# Calculated band gaps of crystals of three elements

My calculations with HSE06@PBE in GPAW gave the band gaps of the 8 crystals of three elements shown in the table. For the geometry of each crystal I used structures relaxed earlier with LDA. I added the mean atomic mass for comparison. It is taken from the formula and is not an output of the calculations.

| crystal | structure | band gap (eV) | mean atomic mass (u) |
|---|---|---|---|
| GaAlSb2 | P3m1 | 0.83 | 85.1 |
| Ga2SbAs | P-4m2 | 0.90 | 84.0 |
| GaInS3 | Cm | 1.91 | 56.1 |
| Zn3CdS4 | P-43m | 3.07 | 54.6 |
| ZrGeO3 | Amm2 | 3.49 | 42.4 |
| Li2TeO3 | Cc | 3.83 | 31.6 |
| Li2ICl | R-3m | 4.27 | 44.1 |
| KLaO2 | R-3m | 5.34 | 52.5 |

The band gap and the mean atomic mass mostly move in opposite directions: when the band gap is larger, the mean atomic mass is usually lower. I noticed at least one case that does not fit. With 5.34 eV, the band gap of KLaO2 is larger than the 3.49 eV of ZrGeO3, but the mean atomic mass of KLaO2 is higher, at 52.5 u against 42.4 u. Of all the crystals in the table, KLaO2 has the largest band gap (5.34 eV) and GaAlSb2 the smallest (0.83 eV).